# Transverse speed of sound, Poisson's ratio and Young's modulus of crystals of three elements

Calculated values of the transverse speed of sound, Poisson's ratio and Young's modulus follow for 7 crystals of three elements. The method is PBEsol, and the program is VASP.

| crystal | structure | transverse speed of sound (km/s) | Poisson's ratio | Young's modulus (GPa) |
|---|---|---|---|---|
| Si3PbC4 | P3m1 | 4.731 | 0.21 | 312 |
| WMo2Si6 | C222 | 4.584 | 0.21 | 386 |
| ScAl2In | P4/mmm | 3.465 | 0.22 | 140 |
| CoNiPd | I4mm | 3.069 | 0.30 | 256 |
| LuOs2Si2 | I4/mmm | 2.592 | 0.31 | 222 |
| GaIn4As5 | I-4 | 2.278 | 0.29 | 74 |
| K8SeS3 | Pm-3m | 2.209 | 0.29 | 25 |

The highest transverse speed of sound belongs to Si3PbC4 (4.731 km/s), the lowest transverse speed of sound to K8SeS3 (2.209 km/s). Crystals with a higher Young's modulus mostly have a higher transverse speed of sound as well. Compare WMo2Si6 with Si3PbC4: the Young's modulus is 386 GPa and 312 GPa, so WMo2Si6 has the higher Young's modulus. The transverse speed of sound of WMo2Si6 (4.584 km/s) is nevertheless lower than that of Si3PbC4 (4.731 km/s). Of the crystals in the table, 3 contain silicon. Their mean transverse speed of sound is 3.969 km/s, against 2.755 km/s for the remaining ones.